Here 13 crystals that contain zinc are compared by their density, Poisson's ratio and shear modulus, each value calculated with PET-MAD-S 1.6 as implemented in UPET.

<table>
<tr><th>crystal</th><th>structure</th><th>density (g/cm³)</th><th>Poisson's ratio</th><th>shear modulus (GPa)</th></tr>
<tr><td>RbK3ZnP2</td><td>R3m</td><td>2.2</td><td>0.314</td><td>7.8</td></tr>
<tr><td>Mg3Zn5CdSe9</td><td>P31m</td><td>4.6</td><td>0.312</td><td>23.1</td></tr>
<tr><td>ZnGeCS</td><td>Pmm2</td><td>4.9</td><td>0.256</td><td>62.0</td></tr>
<tr><td>Y6ZnGaC2</td><td>Fm-3m</td><td>5.0</td><td>0.226</td><td>57.0</td></tr>
<tr><td>La2MgZn</td><td>P4/mmm</td><td>5.3</td><td>0.321</td><td>14.2</td></tr>
<tr><td>Zn4TeSe3</td><td>Amm2</td><td>5.4</td><td>0.285</td><td>28.1</td></tr>
<tr><td>ZnCdTe2</td><td>Pmc2_1</td><td>5.7</td><td>0.333</td><td>15.9</td></tr>
<tr><td>Sc2ZnPd</td><td>Heusler</td><td>6.0</td><td>0.310</td><td>39.0</td></tr>
<tr><td>ZnTe</td><td>P6_422</td><td>6.2</td><td>0.261</td><td>30.5</td></tr>
<tr><td>LiZn5</td><td>P-62m</td><td>6.7</td><td>0.243</td><td>42.1</td></tr>
<tr><td>ZnHg3TeSe2S</td><td>Pm</td><td>7.2</td><td>0.355</td><td>15.3</td></tr>
<tr><td>Zn2Cu3</td><td>R-3m</td><td>8.6</td><td>0.404</td><td>22.5</td></tr>
<tr><td>ZnAu</td><td>CsCl type</td><td>14.0</td><td>0.408</td><td>19.8</td></tr>
</table>

At the top of the range stands ZnAu, with a Poisson's ratio of 0.408. At the bottom stands Y6ZnGaC2, with 0.226. Next, set Poisson's ratio against shear modulus. On the whole, the crystals with a higher Poisson's ratio are those with a lower shear modulus. Compare Zn2Cu3 with RbK3ZnP2. With 0.404 against 0.314, Zn2Cu3 has the higher Poisson's ratio, and still its shear modulus is higher: 22.5 GPa against 7.8 GPa. Both ZnGeCS and ZnTe have close values of Poisson's ratio (0.256 and 0.261), yet ZnGeCS has a shear modulus of 62.0 GPa and ZnTe one of 30.5 GPa.